A table of elastic constant C44 and Poisson's ratio for crystals that contain silicon

Calculations with SevenNet-l3i5 in SevenNet 0.13.0 supply the elastic constant C44 and Poisson's ratio of 12 crystals that contain silicon, which the following table sets side by side. The formula alone fixes the mean atomic mass, so this column is not a computed result.

```
crystal	C44 (GPa)	Poisson's ratio	mean atomic mass (u)
Ti2Ta5SiC6 (R3m)	115.76	0.2966	79
TaNbSiC (R3m)	113.68	0.3026	78
Ti3Nb3Si2C4 (P3m1)	113.54	0.2824	44
Ta6Si2B (P-62m)	106.99	0.3131	128
OsSi (P2_13)	98.80	0.3129	109
Mo2SiC (P-6m2)	78.24	0.3140	58
W2SiGeO8 (I-4)	61.70	0.3721	50
Si11C (P3m1)	46.55	0.2873	27
HgSiO3 (R32)	29.55	0.4430	55
SiGeSn2 (P-4m2)	25.81	0.3186	85
Ru2SiAs (Heusler)	9.96	0.4617	76
LaTaSiGeO8 (I-4m2)	6.68	0.4045	46
```

The elastic constant C44 ranges from 6.68 GPa for LaTaSiGeO8 up to 115.76 GPa for Ti2Ta5SiC6. Crystals with a higher Poisson's ratio mostly have a lower elastic constant C44. With a Poisson's ratio of 0.3131, Ta6Si2B outranks Si11C at 0.2873. Its elastic constant C44, however, comes out higher: 106.99 GPa for Ta6Si2B against 46.55 GPa for Si11C. Split the table in two: 3 crystals contain germanium and average an elastic constant C44 of 31.40 GPa, and the remaining ones average 79.23 GPa. Calculations like these say nothing about whether each crystal can be made, and some of the crystals are purely theoretical.